The following table contains calculated mean nearest-neighbour distance and formation energy for 12 crystals that contain titanium. All calculations used PBE and were run in CP2K 2026.2.

```
crystal      structure  mean nearest-neighbour distance (Å)  formation energy (eV/atom)
Ti2WMoCN          Imm2                                2.043                       -0.62
TiTa4Al18W        Cmmm                                2.703                       -0.30
KScTi2O6          Amm2                                1.963                       -2.89
TiSnO4            Cmmm                                2.003                       -2.18
Hf2Ti3W3Si8       Pmm2                                2.612                       -0.29
Ti3VSi2Ge2        Pmmm                                2.589                       -0.40
TiSnPb2O6         I4/m                                2.139                       -1.77
TiTa5C6           Pmmm                                2.213                       -0.79
HfTiNO             R3m                                2.164                       -2.11
HfTiGe2O8          I-4                                1.848                       -2.35
TiNb3Al4Ru8       R-3m                                2.652                       -0.67
Hf2TiNbSi4        Pmmm                                2.635                       -0.44
```

In most cases, a crystal whose mean nearest-neighbour distance is larger also has a formation energy that is higher. TiNb3Al4Ru8 and Ti3VSi2Ge2 provide a counterexample. The mean nearest-neighbour distance of TiNb3Al4Ru8 is larger (2.652 Å against 2.589 Å), but the formation energy of TiNb3Al4Ru8 is lower (-0.67 eV/atom against -0.40 eV/atom).